Crystals of space group Pm-3m that contain tellurium: volume per atom, density and band gap

Calculated values of volume per atom, density and band gap for 9 crystals of space group Pm-3m that contain tellurium follow. Method: LDA, program: SIESTA. Mean atomic mass comes from the formula, not from the calculations. With LDA, calculated band gaps tend to fall below the measured values.

```
crystal,mean atomic mass (u),volume per atom (Å³),density (g/cm³),band gap (eV)
Mn4Te3Se,85,20.301,7.0,0.0
Zn4Te3Se,90,20.910,7.2,0.0
Ca3TeC,52,23.351,3.7,0.0
Ca4Te3Se,78,28.670,4.5,1.5
Ca3SnTe4,94,30.703,5.1,0.4
Te,128,31.668,6.7,0.0
Pb4Te3Se,161,31.739,8.4,0.0
Sr4Te3Se,102,33.317,5.1,1.8
Ba3SrTe4,126,39.299,5.3,1.8
```

Ba3SrTe4 has the largest volume per atom in the table, 39.299 Å³, and Mn4Te3Se the smallest, 20.301 Å³. As a rule, the entries with larger volumes per atom also show higher mean atomic masses.

Counterexample: Ca3TeC, volume per atom 23.351 Å³, mean atomic mass 52 u, against Mn4Te3Se, volume per atom 20.301 Å³, mean atomic mass 85 u. The volume per atom is larger for Ca3TeC, the mean atomic mass lower. Another case is Ca4Te3Se against Zn4Te3Se. The volume per atom is 28.670 Å³ for Ca4Te3Se and 20.910 Å³ for Zn4Te3Se, so Ca4Te3Se has the larger volume per atom. Its mean atomic mass, however, is lower, at 78 u compared with 90 u for Zn4Te3Se.